Computed maximum zone-centre phonon frequency without LO shift, mean nearest-neighbour distance, minimum optical phonon frequency and formation energy across crystals that contain iridium

Using VASP with PBE, the maximum zone-centre phonon frequency without LO shift, mean nearest-neighbour distance, minimum optical phonon frequency and formation energy were calculated for 6 crystals that contain iridium, and the table below gives the values.

| crystal | structure | max. phonon at Γ, no LO shift (cm⁻¹) | mean nearest-neighbour distance (Å) | min. optical phonon at Γ (cm⁻¹) | formation energy (eV/atom) |
|---|---|---|---|---|---|
| Ir2RuWO8 | Cmmm | 754.93 | 1.964 | -85.31 | -1.18 |
| PdIrGe | P4/nmm | 270.81 | 2.445 | 33.77 | -0.24 |
| Cu2Ir | CdI2 type | 237.63 | 2.586 | 85.72 | 0.06 |
| CuIr2 | I4/mmm | 218.49 | 2.671 | 133.17 | 0.11 |
| Ir3Si | Cu3Au type | 202.44 | 2.709 | 55.15 | -0.14 |
| LaIrPb3 | I4mm | 167.08 | 2.851 | 40.50 | -0.20 |

The order of the crystals by minimum optical phonon frequency matches their order by formation energy in every case. CuIr2 has the highest formation energy in the table, 0.11 eV/atom, and Ir2RuWO8 the lowest formation energy, -1.18 eV/atom.

The phonon frequencies are tabulated with imaginary values given as negative numbers, so a negative entry signals that the structure is not stable in this form.